Calculated effective electron mass and band gap of crystals of space group Cm that contain oxygen

Each row of the table is one of 10 crystals of space group Cm that contain oxygen, and the columns give its effective electron mass and band gap. The numbers were calculated in GPAW with RPBE. The atomic positions and cell shapes were taken from a prior relaxation with PBEsol.

| crystal | electron mass (mₑ) | band gap (eV) |
|---|---|---|
| Na3AgH4O4 | 0.44 | 1.3 |
| Ga3InO6 | 0.23 | 2.0 |
| AlGa2InO6 | 0.25 | 2.3 |
| LuGa3O6 | 0.27 | 2.4 |
| ScGa2InO6 | 0.30 | 2.5 |
| ScAlGa2O6 | 0.35 | 3.2 |
| Sc2TaNbO8 | 1.08 | 3.4 |
| ScTaNbAlO8 | 1.22 | 3.4 |
| TaNbAl2O8 | 1.48 | 3.7 |
| Sc2TiSiO7 | 3.24 | 4.2 |

Of the crystals listed, Sc2TiSiO7 has the largest band gap (4.2 eV) and Na3AgH4O4 the smallest (1.3 eV). Across the table, a larger effective electron mass tends to go with a larger band gap. Compare Na3AgH4O4 with LuGa3O6. Although Na3AgH4O4 has the larger effective electron mass (0.44 mₑ, against 0.27 mₑ), its band gap of 1.3 eV is smaller than the 2.4 eV of LuGa3O6. On average, the band gap is 3.3 eV for the 5 crystals that contain scandium, and 2.3 eV for the rest.